Calculated values of band gap and formation energy follow for 15 crystals of space group C2 that contain tellurium. Method: PBEsol. Program: the unnamed code. The column of mean atomic mass needs no calculation, only the formula. A calculated crystal is not necessarily one that can be made, and some of those here exist only on paper.

| crystal | band gap (eV) | formation energy (eV/atom) | mean atomic mass (u) |
|---|---|---|---|
| In2Ag2TeSe3 | 0.00 | -0.327 | 101.2 |
| Mg2Cd2HgTe5 | 1.01 | -0.506 | 111.2 |
| Cd6TeS5 | 0.78 | -0.585 | 80.2 |
| MgZn3Te2Se2 | 1.38 | -0.635 | 79.2 |
| Te11Se | 0.00 | 0.002 | 123.5 |
| Zn6TeS5 | 1.61 | -0.730 | 56.7 |
| Mg2Cd2HgTeSe4 | 0.88 | -0.686 | 91.8 |
| GaAg2BTe2Se2 | 0.76 | -0.113 | 88.7 |
| Zn2Cd4Te3S3 | 0.57 | -0.496 | 88.3 |
| MgGa2Te2Se2 | 1.46 | -0.590 | 82.4 |
| Mg2Cd2HgTe3Se2 | 0.86 | -0.582 | 101.5 |
| Zn5Te2S3 | 1.48 | -0.622 | 67.8 |
| InTlTe5 | 0.21 | -0.106 | 136.7 |
| MnZnAl4Te8 | 0.44 | -0.334 | 89.2 |
| Hg6TeS5 | 0.00 | -0.179 | 124.3 |

Of the crystals listed, Te11Se has the highest formation energy (0.002 eV/atom). The lowest belongs to Zn6TeS5 (-0.730 eV/atom). A larger band gap tends to go with a lower formation energy, though not in every case. MgGa2Te2Se2 and Mg2Cd2HgTeSe4 are an exception. The band gap of MgGa2Te2Se2, 1.46 eV, exceeds that of Mg2Cd2HgTeSe4, 0.88 eV, yet the formation energy of MgGa2Te2Se2 is higher: -0.590 eV/atom against -0.686 eV/atom. A further exception is Mg2Cd2HgTe5 against Cd6TeS5. Its band gap is larger, 1.01 eV to 0.78 eV, but its formation energy, -0.506 eV/atom, is higher than the -0.585 eV/atom of Cd6TeS5. Along Zn6TeS5 -0.730 eV/atom, Cd6TeS5 -0.585 eV/atom, Hg6TeS5 -0.179 eV/atom only one element changes, moving down its group. Each step raises the formation energy.